Volume per atom and density, crystals that contain tellurium

Calculated with Stillinger-Weber in LAMMPS: volume per atom and density for 8 crystals that contain tellurium. Mean atomic mass is not a calculated result. It follows from the formula.

```
crystal,structure,mean atomic mass (u),volume per atom (Å³),density (g/cm³)
Hg5Te4S,Imm2,154.54,31.72,8.1
HgZnTe2,Cm,130.29,30.92,7.0
Cd3Hg3Te4S2,Pm,126.13,30.62,6.8
Zn5CdHg2Te8,Pm,116.33,30.27,6.4
Zn3HgTe2Se2,Cm,101.23,26.77,6.3
Cd2TeSe,P2,107.85,29.10,6.2
Cd3Te2Se,P3m1,111.90,31.79,5.8
Zn6TeSe2S3,P3m1,64.50,22.50,4.8
```

The largest volume per atom belongs to Cd3Te2Se (31.79 Å³), the smallest volume per atom to Zn6TeSe2S3 (22.50 Å³). Crystals with a larger volume per atom mostly have a higher mean atomic mass, with some exceptions. One exception: the volume per atom of Cd3Te2Se is larger than that of HgZnTe2, 31.79 Å³ against 30.92 Å³, yet its mean atomic mass, 111.90 u, is lower than 130.29 u. Hg5Te4S and Cd3Te2Se have nearly equal volume per atom (31.72 Å³, 31.79 Å³) but clearly different mean atomic mass (154.54 u, 111.90 u). Volume per atom averages 27.54 Å³ over the 4 crystals that contain selenium and 30.88 Å³ over the remaining ones.